For 10 crystals that contain sulfur, the table reports mean nearest-neighbour distance, density and formation energy as obtained from calculations with SevenNet-0+D3(BJ). These calculations were carried out in SevenNet 0.13.0. Mean atomic masses are fixed by the composition. They do not depend on the calculations.

\begin{tabular}{lrrrrr}
\hline
crystal & structure & mean nearest-neighbour distance (Å) & density (g/cm³) & mean atomic mass (u) & formation energy (eV/atom) \\
\hline
Bi4S4ICl3 & Pm & 2.75 & 6.28 & 99.8 & -0.78 \\
In2SeS & P-6m2 & 2.60 & 5.10 & 85.2 & -0.55 \\
Ru2SnSeS2 & Pc & 2.36 & 7.40 & 77.3 & -0.55 \\
MoSeS & R3m & 2.45 & 6.19 & 69.0 & -0.88 \\
Ga2SeS & P6\_3mc & 2.41 & 4.48 & 62.6 & -0.64 \\
Zn7Se3S4 & R3m & 2.37 & 4.68 & 58.8 & -0.78 \\
MoS2 & P6\_3/mmc & 2.40 & 5.21 & 53.4 & -1.04 \\
CuBSeS & P-4 & 2.06 & 5.09 & 46.3 & -0.30 \\
KYSO & Pmm2 & 2.42 & 2.74 & 44.0 & -2.18 \\
Li4GeS3O & Cmc2\_1 & 2.04 & 2.49 & 23.6 & -1.34 \\
\hline
\end{tabular}

Where the mean nearest-neighbour distance is larger, the mean atomic mass is usually higher as well. One exception concerns KYSO and Ru2SnSeS2. Of the two, KYSO has the larger mean nearest-neighbour distance, at 2.42 Å compared with 2.36 Å. Its mean atomic mass of 44.0 u is nevertheless lower than the 77.3 u found for Ru2SnSeS2. At 2.75 Å, the mean nearest-neighbour distance of Bi4S4ICl3 is the largest in the set. At 2.04 Å, that of Li4GeS3O is the smallest.